# Calculated density and mean nearest-neighbour distance for crystals that contain magnesium

For 21 crystals that contain magnesium, density and mean nearest-neighbour distance as calculated with PET-MAD-S 1.6 using UPET. Mean atomic mass comes from the formula alone.

<table>
<tr><th>crystal</th><th>structure</th><th>density (g/cm³)</th><th>mean atomic mass (u)</th><th>mean nearest-neighbour distance (Å)</th></tr>
<tr><td>Ba3Mg2Ta3Sb10</td><td>Amm2</td><td>7.609</td><td>123.39</td><td>2.952</td></tr>
<tr><td>MgCu2</td><td>I4/mmm</td><td>6.044</td><td>50.47</td><td>2.555</td></tr>
<tr><td>MgZn3HgSe5</td><td>R3m</td><td>5.471</td><td>81.59</td><td>2.486</td></tr>
<tr><td>Mg5ZnTe6</td><td>P-31m</td><td>5.076</td><td>79.38</td><td>2.946</td></tr>
<tr><td>MgIn</td><td>Amm2</td><td>5.057</td><td>69.56</td><td>3.067</td></tr>
<tr><td>Ba2MgInGe2</td><td>Pmm2</td><td>4.950</td><td>93.17</td><td>2.982</td></tr>
<tr><td>Mg2Sb3</td><td>P-3m1</td><td>4.884</td><td>82.78</td><td>2.950</td></tr>
<tr><td>Mg2ZnCd4Se7</td><td>R3m</td><td>4.868</td><td>79.74</td><td>2.577</td></tr>
<tr><td>MgTi2ZnO6</td><td>R3</td><td>4.556</td><td>28.14</td><td>1.901</td></tr>
<tr><td>MgSnAs2</td><td>R3m</td><td>4.364</td><td>73.21</td><td>2.584</td></tr>
<tr><td>MgIn2S4</td><td>spinel</td><td>4.035</td><td>54.60</td><td>2.515</td></tr>
<tr><td>Mg5Pb</td><td>P-62m</td><td>3.879</td><td>54.79</td><td>3.198</td></tr>
<tr><td>MgZn2SeS2</td><td>Imm2</td><td>3.817</td><td>49.69</td><td>2.385</td></tr>
<tr><td>Na2MgZnAs2</td><td>P-4m2</td><td>3.728</td><td>47.58</td><td>2.749</td></tr>
<tr><td>MgZnSeS</td><td>P3m1</td><td>3.657</td><td>50.18</td><td>2.434</td></tr>
<tr><td>Li2Mg4GaAg</td><td>P4/mmm</td><td>3.330</td><td>36.09</td><td>2.849</td></tr>
<tr><td>CaMgS2</td><td>Imma</td><td>2.612</td><td>32.13</td><td>2.693</td></tr>
<tr><td>LiMgC12</td><td>P6/mmm</td><td>2.430</td><td>12.53</td><td>1.571</td></tr>
<tr><td>Na2Mg2CS</td><td>P4mm</td><td>2.104</td><td>23.11</td><td>2.462</td></tr>
<tr><td>K2MgH4</td><td>I4/mmm</td><td>1.640</td><td>15.22</td><td>2.222</td></tr>
<tr><td>MgH2</td><td>Imma</td><td>0.893</td><td>8.77</td><td>1.835</td></tr>
</table>

Where mean atomic mass is higher, mean nearest-neighbour distance is mostly larger as well. Against the trend, MgZn3HgSe5 has a higher mean atomic mass than Li2Mg4GaAg, 81.59 u against 36.09 u, while its mean nearest-neighbour distance of 2.486 Å is smaller than the 2.849 Å of Li2Mg4GaAg. The mean atomic mass of MgIn2S4 (54.60 u) is close to that of Mg5Pb (54.79 u), while their mean nearest-neighbour distance differs clearly, 2.515 Å against 3.198 Å.